Calculated with PBEsol in CP2K, the net spin moments per atom of 6 crystals of four elements are set out below. Unlike the other values, the mean atomic mass is fixed by the formula and was not calculated.

```
crystal     structure  net moment per atom (μB)  mean atomic mass (u)
NbV4MoC6        P-6m2                     0.036                    39
HfTiCrN3         P3m1                     0.000                    53
BaFe2P2Cl2       C2/m                     0.394                    55
Li4In2CoAg        R3m                     0.000                    53
Mn2ZnHgSb4      P-3m1                     0.647                   108
Al3CoNiPt        Amm2                     0.141                    66
```

There is a general tendency for a higher mean atomic mass to be accompanied by a larger net spin moment per atom. One departure from the tendency involves HfTiCrN3 and NbV4MoC6. Although HfTiCrN3 has the higher mean atomic mass of the two, at 53 u against 39 u, its net spin moment per atom of 0.000 μB is smaller than the 0.036 μB of NbV4MoC6.